Lattice parameter b and lattice parameter a of crystals of space group Pmm2 that contain bromine

The table below lists the lattice parameter b and lattice parameter a of 7 crystals of space group Pmm2 that contain bromine, as calculated with PET-MAD-S 1.6 in UPET.

| crystal | b (Å) | a (Å) |
|---|---|---|
| Cs2Pb2I3Br3 | 8.64 | 6.15 |
| Cs2Pb2IBr2Cl3 | 6.18 | 5.64 |
| Cd4PTe2Br | 9.17 | 4.52 |
| Hg4PTe2Br | 9.39 | 4.51 |
| SrCdAsBr | 6.14 | 4.49 |
| Mg4PTe2Br | 9.00 | 4.46 |
| Zn4PTe2Br | 8.59 | 4.17 |

In this set, the lattice parameter a is largest for Cs2Pb2I3Br3 and smallest for Zn4PTe2Br, with values of 6.15 Å and 4.17 Å. The lattice parameter a and the lattice parameter b do not appear to be related in any clear way here.